## Work function and density of states near the Fermi level for a set of films with (001) faces

Please find below the work function and density of states near the Fermi level of 10 films with (001) faces, which I calculated with PBEsol in SIESTA. Before these calculations, the structures were relaxed with r2SCAN.

| crystal | crystal structure | film | work function (eV) | DOS within 0.2 eV of the Fermi level (states/eV per atom) |
|---|---|---|---|---|
| LaBi(001) | rock salt | 19.7 Å | 3.6 | 0.1 |
| CuAg(001) | P2_1/m | 12.0 Å | 4.3 | 0.3 |
| Cu5Pt(001) | P2/m | 18.7 Å | 5.0 | 0.3 |
| YGe3(001) | Cmcm | 7.8 Å | 4.0 | 0.4 |
| CoNiB2(001) | P2_1/m | 16.0 Å | 4.3 | 0.5 |
| CuPSe(001) | Pnma | 10.7 Å | 5.0 | 0.5 |
| Sr2FeO3(001) | Immm | 12.4 Å | 0.8 | 0.5 |
| CoWP(001) | Pnma | 13.4 Å | 4.1 | 0.6 |
| W3Mo2(001) | C2/m | 10.0 Å | 3.4 | 0.7 |
| Pd4Se(001) | P-42_1c | 8.5 Å | 4.7 | 0.8 |

Averaged over the 3 crystals that contain copper, the work function is 4.8 eV. For the remaining crystals it is 3.6 eV. The work function does not follow the density of states near the Fermi level in any clear way here.